Below are the formation energy, mean nearest-neighbour distance and density of 8 crystals of two elements. They were calculated with SevenNet, using SevenNet-0. The mean atomic mass followed from the formula and was not part of the calculated results.

```
crystal,structure,mean atomic mass (u),formation energy (eV/atom),mean nearest-neighbour distance (Å),density (g/cm³)
PtMo3,Pm-3n,121,-0.23,2.5840,12.680
TaS,NiAs type,107,-0.73,2.5238,11.454
HfNi3,R-3m,89,-0.52,2.5374,11.454
Ni2Ge,Pnma,63,-0.33,2.3957,8.843
ZrN,rock salt,53,-1.71,2.3079,7.107
Sb2O5,Cmcm,46,-1.26,2.0009,5.370
Si4Sn,Cm,46,0.08,2.4028,3.378
Mg3As2,P-3m1,45,-0.58,2.6871,3.402
```

The calculated density was highest for PtMo3 (12.680 g/cm³) and lowest for Si4Sn (3.378 g/cm³). As a tendency, the density was higher for crystals with a higher mean atomic mass. Si4Sn and Mg3As2 did not follow this tendency. Si4Sn had the higher mean atomic mass of the two (46 u against 45 u), but its density of 3.378 g/cm³ was lower than the 3.402 g/cm³ of Mg3As2.